Here we compare work function and net spin moment per atom for 9 films that contain copper. The values come from calculations with PBEsol, run in VASP 6.6.1.

| crystal | crystal structure | film | work function (eV) | net moment per atom (μB) |
|---|---|---|---|---|
| Cu3SO2(101) | – | 8 Å, S at the surface | 5.3 | 0.05 |
| CoNiCu(100) | – | 12 Å, Co at the surface | 5.3 | 0.73 |
| MgZnCuO3(11-20) | P3m1 | 4.8 Å | 4.9 | 0.16 |
| Fe5Cu2(110) | – | 14 Å, Cu at the surface | 4.8 | 1.62 |
| Ni2Cu5(110) | – | 9 Å, Ni at the surface | 4.7 | 0.09 |
| Co2Cu(10-10) | P-3m1 | 4.3 Å | 4.6 | 1.16 |
| Ga6Co4Cu5(110) | – | 10 Å, Co at the surface | 4.6 | 0.42 |
| Zn2CuPbO4(110) | – | 8 Å, Pb at the surface | 4.5 | 0.12 |
| V3CuRu2(110) | – | 13 Å, Cu at the surface | 4.5 | 0.24 |

In this table, work function and net spin moment per atom show no clear relation.